### Crystals that contain indium and their density, formation energy, shear modulus and volume per atom

This table covers 10 crystals that contain indium. Their density, formation energy, shear modulus and volume per atom were calculated with PET-MAD-S 1.6+D3(BJ) using UPET 0.3.1.

```
crystal      structure  density (g/cm³)  formation energy (eV/atom)  shear modulus (GPa)  volume per atom (Å³)
Al2GaIn2As5         Pm             4.91                     -0.4579                 33.0                 24.61
AlGaIn2P4         Pmm2             4.14                     -0.4679                 38.2                 22.59
Al3GaInAs5          Pm             4.51                     -0.5092                 36.4                 23.56
In4TeSeS2           Cm             5.13                     -0.6454                 13.9                 29.52
GaIn2Se3            P1             5.39                     -0.6708                 17.0                 27.55
Ga2In4Se5S          Cm             5.25                     -0.6831                 17.4                 27.03
In2SeS          Pmn2_1             5.60                     -0.7013                 20.7                 25.24
InB7N8              Cm             2.71                     -0.9976                 54.6                 11.59
Sc5In3N8          Cmm2             6.07                     -1.4371                130.2                 11.65
YSc2InN4          Cccm             5.85                     -1.6357                125.2                 12.41
```

Crystals with a higher shear modulus tend to have a smaller volume per atom. Sc5In3N8 runs against this tendency: its shear modulus of 130.2 GPa is higher than that of InB7N8 (54.6 GPa), yet its volume per atom, 11.65 Å³, is larger than the 11.59 Å³ of InB7N8. The 3 crystals that contain nitrogen have a mean shear modulus of 103.3 GPa. The others average 25.2 GPa. The shear modulus ranges from 13.9 GPa for In4TeSeS2 to 130.2 GPa for Sc5In3N8.